**Formation energy, band gap, density and lattice parameter a calculated for crystals of space group P-43m that contain arsenic**

The following table contains formation energy, band gap, density and lattice parameter a for 7 crystals of space group P-43m that contain arsenic. The values were calculated with Quantum ESPRESSO at the LDA level.

| crystal | formation energy (eV/atom) | band gap (eV) | density (g/cm³) | a (Å) |
|---|---|---|---|---|
| GaIn3As4 | -0.222 | 0.00 | 5.721 | 5.9173 |
| Mg4Ag4Sb3As | -0.264 | 0.00 | 6.319 | 6.3380 |
| Al4As3P | -0.498 | 1.20 | 3.469 | 5.5838 |
| Li4Zn4As3P | -0.538 | 0.85 | 4.761 | 5.7497 |
| Al4AsP3 | -0.566 | 1.12 | 2.780 | 5.4820 |
| Li4Zn4AsP3 | -0.566 | 0.81 | 4.214 | 5.6476 |
| Al3AsN4 | -0.925 | 0.00 | 3.872 | 4.4960 |

The mean band gap amounts to 0.99 eV among the 4 crystals that contain phosphorus and to 0.00 eV among the rest. Crystals with a higher density tend to have a smaller band gap. An exception is formed by Li4Zn4As3P and Al3AsN4: the density of Li4Zn4As3P (4.761 g/cm³) is higher than that of Al3AsN4 (3.872 g/cm³), yet its band gap (0.85 eV) is larger than that of Al3AsN4 (0.00 eV).